With PBEsol in FLEUR, the minimum direct gaps were calculated for 11 crystals of space group Fm-3m. The table collects the results. Mean atomic masses are derived from the formulas and do not come from the calculations.

| crystal | mean atomic mass (u) | minimum direct gap (eV) |
|---|---|---|
| Cs2SiF6 | 45 | 7.21 |
| Sr2ZrSnO6 | 48 | 4.14 |
| Cs2GeF6 | 50 | 6.32 |
| Sr2ZrHfO6 | 54 | 3.49 |
| Sr2HfSnO6 | 57 | 4.01 |
| Cs2RbInF6 | 58 | 5.69 |
| Tl2SiF6 | 61 | 4.77 |
| Cs2ZrCl6 | 63 | 3.66 |
| TiSnPb2O6 | 68 | 2.57 |
| Cs2TeBr6 | 97 | 2.18 |
| Rb2LuAgI6 | 122 | 2.17 |

A larger minimum direct gap usually comes with a lower mean atomic mass in this table, with some exceptions. For Tl2SiF6 and Sr2ZrHfO6 the tendency is reversed: minimum direct gap 4.77 eV against 3.49 eV, mean atomic mass 61 u against 54 u, so Tl2SiF6 has the larger minimum direct gap but the higher mean atomic mass. With a minimum direct gap of 5.69 eV against 4.14 eV for Sr2ZrSnO6, Cs2RbInF6 has the larger minimum direct gap of the two. Here too the tendency fails, since the mean atomic mass of Cs2RbInF6 (58 u) is higher than that of Sr2ZrSnO6 (48 u). Of all entries, Cs2SiF6 has the largest minimum direct gap (7.21 eV) and Rb2LuAgI6 the smallest (2.17 eV).